The table below lists 11 films with (001) faces. For each crystal it gives the work function and density of states near the Fermi level. All values were calculated with WC in GPAW. The structures used here were not relaxed with the same method. They were relaxed beforehand with PBEsol.

| crystal | crystal structure | film | work function (eV) | DOS within 0.2 eV of the Fermi level (states/eV per atom) |
|---|---|---|---|---|
| Sn(001) | – | 9 Å, Sn at the surface | 4.04 | 0.547 |
| WGe2(001) | I4/mmm | 8.2 Å | 4.56 | 0.631 |
| TiSiGe(001) | C2/c | 6.5 Å | 4.02 | 0.956 |
| SnPb(001) | Pmma | 13.4 Å | 4.08 | 0.708 |
| Pt(001) | fcc | 15.7 Å | 5.75 | 1.825 |
| Co2MoB4(001) | – | 12 Å, Co at the surface | 5.13 | 0.407 |
| Cu3Pd(001) | – | 14 Å, Pd at the surface | 5.25 | 0.460 |
| V4GaS8(001) | F-43m | 14.4 Å | 5.28 | 0.562 |
| TaB(001) | Cmcm | 6.3 Å | 3.73 | 0.364 |
| W2MoSi6(001) | Fmmm | 20.4 Å | 4.35 | 0.307 |
| YBi(001) | rock salt | 12.5 Å | 4.08 | 0.140 |

Sorting the crystals by work function does not sort them by density of states near the Fermi level. No clear link between the two appears here. Look at TiSiGe(001) and YBi(001). They nearly share the same work function: 4.02 eV against 4.08 eV. But the density of states near the Fermi level of TiSiGe(001) is 0.956 states/eV per atom, while that of YBi(001) is 0.140 states/eV per atom. Let us start with the work function. Pt(001) has the largest work function in the table, at 5.75 eV. TaB(001) has the smallest, at 3.73 eV.